**Density, formation energy and mean nearest-neighbour distance of crystals of space group Imm2**

Table 1 gives calculated values of density, formation energy and mean nearest-neighbour distance for 17 crystals of space group Imm2. The calculations used PET-OMat-S and were run in UPET. The column of mean atomic masses is derived from the formulas, not from the calculations.

| crystal | density (g/cm³) | formation energy (eV/atom) | mean nearest-neighbour distance (Å) | mean atomic mass (u) |
|---|---|---|---|---|
| Ta4Nb4P7C | 8.81 | -0.809 | 2.4600 | 83 |
| AlGaTeS2 | 3.60 | -0.729 | 2.3650 | 58 |
| GdZn2AgPt2 | 12.38 | -0.694 | 2.7246 | 131 |
| Zn2BeTeS2 | 4.37 | -0.658 | 2.3296 | 55 |
| KLaAs | 4.38 | -0.569 | 3.1287 | 84 |
| Ga3PN2 | 5.17 | -0.329 | 2.0415 | 45 |
| SrGa2In2 | 5.79 | -0.327 | 2.9036 | 91 |
| Ga2In3As2P3 | 4.77 | -0.267 | 2.5231 | 73 |
| B5As2P3 | 3.91 | -0.242 | 1.9831 | 30 |
| TiTaVSi3 | 6.28 | -0.168 | 2.4899 | 61 |
| TaCo2Ru2Mo | 11.95 | 0.001 | 2.5601 | 99 |
| CrFeTe2 | 7.19 | 0.024 | 2.6786 | 91 |
| HfTi3 | 7.16 | 0.036 | 2.9169 | 81 |
| Si4Ge3Sn3 | 4.43 | 0.111 | 2.5098 | 69 |
| Si7Ge3Sn4 | 4.19 | 0.119 | 2.4947 | 64 |
| Si5Ge2C3 | 3.84 | 0.134 | 2.0075 | 32 |
| CoCu3Ag | 9.21 | 0.201 | 2.5444 | 71 |

In most cases, a higher mean atomic mass goes with a higher density. KLaAs runs against this tendency when compared with TiTaVSi3. Its mean atomic mass is higher, with 84 u as opposed to 61 u. Its density, however, is lower, with 4.38 g/cm³ as opposed to 6.28 g/cm³.

The lower density of KLaAs follows from the room its atoms occupy. Its volume per atom is 32.0 Å³, against 16.1 Å³ for TiTaVSi3. The heavier atoms of KLaAs do not offset this. SrGa2In2 likewise breaks the pattern relative to CoCu3Ag. It has the higher mean atomic mass of the two, 91 u compared with 71 u. Its density is nonetheless lower, 5.79 g/cm³ compared with 9.21 g/cm³. SrGa2In2 is less dense than CoCu3Ag despite its heavier atoms. The explanation lies entirely in atomic volume. The volume per atom is 26.2 Å³ for SrGa2In2 and 12.9 Å³ for CoCu3Ag. The mean density is 9.01 g/cm³ over the 3 crystals that contain tantalum. Over all other crystals it is 5.74 g/cm³. Ta4Nb4P7C and KLaAs have nearly the same mean atomic mass, 83 u and 84 u. Their densities differ clearly, at 8.81 g/cm³ and 4.38 g/cm³. Across the table, the density is highest for GdZn2AgPt2 and lowest for AlGaTeS2. The two values are 12.38 g/cm³ and 3.60 g/cm³.